### Crystals of two elements: density of states near the Fermi level and Fermi velocity

Below are density of states near the Fermi level and Fermi velocity of 7 crystals of two elements. All values were calculated with WC using FLEUR. All geometries come from a prior relaxation with PBE.

```
crystal,structure,DOS within 0.2 eV of the Fermi level (states/eV per atom),mean Fermi velocity (×10⁵ m/s)
Al2W,antifluorite,1.2,3.747
Fe2Ni,I4/mmm,0.8,3.551
CoSi2,CdI2 type,0.6,4.300
GaIn,I-4m2,0.5,12.697
PdTe2,CdI2 type,0.5,6.079
Mg3In,Cu3Au type,0.4,10.484
Al2Pt,antifluorite,0.4,9.911
```

Where the Fermi velocity is higher, the density of states near the Fermi level is usually lower. GaIn and Al2Pt go against this: GaIn has the higher Fermi velocity (12.697 ×10⁵ m/s against 9.911 ×10⁵ m/s), yet its density of states near the Fermi level is higher, 0.5 states/eV per atom against 0.4 states/eV per atom.